### Calculated volume per atom and density of crystals of space group R-3m that contain nitrogen

For 13 crystals of space group R-3m that contain nitrogen, the volume per atom and density were calculated with MACE-MPA-0, using MACE. The results are given in the table below. No calculation was needed for the mean atomic mass, since it follows from the formula.

```
crystal   mean atomic mass (u)  volume per atom (Å³)  density (g/cm³)
Hf2NO                       97                 11.85           13.557
Hf3VN4                      80                 10.97           12.157
Hf3Ti2N5                    70                 10.89           10.696
TaCuN2                      68                 12.73            8.887
Nb2CN                       53                 11.21            7.846
GeSnN2                      55                 13.49            6.749
BaZrN2                      64                 16.13            6.602
ScGaN2                      36                 10.59            5.594
NaSbN2                      43                 12.92            5.551
GaN                         42                 12.54            5.544
Al3Ga2N5                    29                  8.86            5.442
CdGeN2                      53                 16.71            5.292
TiAlN2                      26                  9.09            4.698
```

The highest density in the table belongs to Hf2NO (13.557 g/cm³), and the lowest belongs to TiAlN2 (4.698 g/cm³). The density and the mean atomic mass mostly move in the same direction. A crystal with a higher density usually also has a higher mean atomic mass.

One exception: ScGaN2 has a higher density than CdGeN2 (5.594 g/cm³ against 5.292 g/cm³), while the mean atomic mass of ScGaN2 is lower (36 u against 53 u). CdGeN2 is less dense than ScGaN2 even though its atoms are heavier. The reason is that they take up more room, with a volume per atom of 16.71 Å³ against 10.59 Å³. Since density is mean atomic mass divided by volume per atom, the extra volume more than offsets the extra mass.